Here we have calculated the volume per atom, formation energy and minimum optical phonon frequency for 9 crystals that contain zinc, using SevenNet-l3i5 as the method and SevenNet as the program, and collected the results in a table.

| crystal | structure | volume per atom (Å³) | formation energy (eV/atom) | min. optical phonon at Γ (cm⁻¹) |
|---|---|---|---|---|
| MgZnGa4O8 | F-43m | 10.799 | -1.9541 | 118.68 |
| ZnGeH6 | R-3 | 10.307 | 0.2477 | 106.76 |
| InGaZnO4 | R3m | 12.162 | -1.6427 | 84.81 |
| MgZnTe2 | R3m | 32.065 | -0.6702 | 39.27 |
| LaZn2Al2 | P-3m1 | 22.535 | -0.1841 | 73.67 |
| Zn3SiO5 | R3m | 11.800 | -1.7069 | -66.75 |
| Li2ZnSiS4 | Pmn2_1 | 19.788 | -1.0180 | 70.79 |
| Mg2Zn3O5 | R3m | 12.347 | -1.9019 | 61.02 |
| Ca2MgZn3O6 | R3 | 13.993 | -2.0684 | 100.78 |

Of all the crystals listed, ZnGeH6 has the highest formation energy (0.2477 eV/atom) and Ca2MgZn3O6 the lowest (-2.0684 eV/atom). The formation energy and the volume per atom do not seem to follow each other in any clear way for the crystals listed. It can also help to split the table into groups. The 5 crystals that contain oxygen have a mean formation energy of -1.8548 eV/atom, while the rest have a mean of -0.4062 eV/atom. In this table a negative phonon frequency should be read as an imaginary one. When a structure has an imaginary frequency, it is not stable in this form.